Mean nearest-neighbour distance and surface energy for a set of films that contain cadmium

SevenNet calculations at the SevenNet-0 level gave the mean nearest-neighbour distance and surface energy of 19 films that contain cadmium shown in the table.

| crystal | crystal structure | film | mean nearest-neighbour distance (Å) | surface energy (J/m²) |
|---|---|---|---|---|
| CdSiN2(010) | Pna2_1 | 16.7 Å | 1.87 | 1.51 |
| Cd4HgO5(001) | I4/m | 4.7 Å | 2.37 | 0.49 |
| ZnCdTe2(11-20) | P3m1 | 8.8 Å | 2.68 | 0.13 |
| CdO(001) | rock salt | 12.0 Å | 2.38 | 0.52 |
| MgCdSe2(11-20) | R-3m | 3.9 Å | 2.57 | 0.29 |
| ZnCd4Te4Se(11-20) | R3m | 4.5 Å | 2.68 | 0.13 |
| Na2CdFeAs2(001) | P-4m2 | 14.4 Å | 2.82 | 0.15 |
| Zn2CdO3(010) | Imm2 | 10.2 Å | 1.99 | 0.80 |
| CdTe(10-10) | wurtzite | 16.1 Å | 2.83 | 0.16 |
| Mg2Cd3Te5(11-20) | R3m | 4.6 Å | 2.77 | 0.17 |
| ZrCdCu2(110) | Heusler | 6.8 Å | 2.70 | 1.28 |
| CdAg(110) | CsCl type | 4.7 Å | 3.00 | 0.53 |
| ScAlCdAg(110) | F-43m | 4.7 Å | 2.87 | 0.93 |
| NaLaCd4P4(100) | P2/m | 21.0 Å | 2.68 | 0.32 |
| HgCdTe2(110) | Pmc2_1 | 11.9 Å | 2.82 | 0.11 |
| CdPb2SeS2(10-10) | P-3m1 | 3.6 Å | 2.63 | 0.30 |
| ScCd3(0001) | P6_3/mmc | 9.8 Å | 3.07 | 0.66 |
| SrCaCdPt2(010) | Imm2 | 5.8 Å | 2.76 | 0.73 |
| ZnCd2HgO4(11-20) | P3m1 | 5.2 Å | 2.05 | 0.47 |

The largest mean nearest-neighbour distance in the table is that of ScCd3(0001), 3.07 Å, and the smallest is that of CdSiN2(010), 1.87 Å. A clear trend of the surface energy with the mean nearest-neighbour distance is not found for these crystals.